**Band gap and volume per atom, computed for crystals that contain tellurium**

Calculations with r2SCAN in the unnamed plane-wave code gave the band gap and volume per atom of 9 crystals that contain tellurium shown in the table.

| crystal | structure | band gap (eV) | volume per atom (Å³) |
|---|---|---|---|
| HgTe | P1 | 0.9 | 32.6 |
| NbTe | Imm2 | 0.0 | 32.2 |
| LuAgTe2 | R-3m | 1.1 | 28.4 |
| Ca2TeSe | P4/mmm | 2.1 | 29.4 |
| SnTe | P6_3/mmc | 0.5 | 40.4 |
| Cd2TeSe | P-4m2 | 0.9 | 32.0 |
| Te2S3 | R-3m | 0.0 | 24.9 |
| MoTe2 | P-1 | 1.1 | 27.0 |
| As2Te | I4_1/amd | 0.0 | 24.3 |

Among the crystals listed, volume per atom is largest for SnTe and smallest for As2Te, with 40.4 Å³ and 24.3 Å³ respectively. In this table, band gap does not follow volume per atom in any clear way. HgTe and NbTe have nearly the same volume per atom (32.6 Å³ and 32.2 Å³) but clearly different band gap (0.9 eV and 0.0 eV).